Calculated maximum atomic spin moment and density of states near the Fermi level for cobalt-doped crystals

We use the unnamed code to calculate, with HSE06, the maximum atomic spin moment and density of states near the Fermi level of 9 cobalt-doped crystals. The table collects the results. The calculations start from crystal structures that r2SCAN has already relaxed.

```
crystal  crystal structure                      defect  max. spin moment of an atom (μB)  DOS within 0.4 eV of the Fermi level (states/eV per atom)
Rh                     fcc  Co-doped, cell of 27 atoms                               2.5                                                        0.9
Fe5SiB2             I4/mcm  Co-doped, cell of 32 atoms                               2.9                                                        0.3
BaFeO3            P6_3/mmc  Co-doped, cell of 30 atoms                               4.0                                                        0.0
Cu3Pt           Cu3Au type  Co-doped, cell of 32 atoms                               2.0                                                        0.2
BaRu2O6              P-31m  Co-doped, cell of 27 atoms                               0.8                                                        0.1
MnPt5P              P4/mmm  Co-doped, cell of 28 atoms                               4.5                                                        0.3
Mn3Al10           P6_3/mmc  Co-doped, cell of 26 atoms                               2.7                                                        0.3
NbN              NiAs type  Co-doped, cell of 48 atoms                               2.3                                                        0.1
GaFe3             P6_3/mmc  Co-doped, cell of 24 atoms                               3.0                                                        0.4
```

The maximum atomic spin moment ranges from 0.8 μB for Co-doped BaRu2O6 to 4.5 μB for Co-doped MnPt5P. Across the table, the maximum atomic spin moment and the density of states near the Fermi level vary without a clear pattern between them.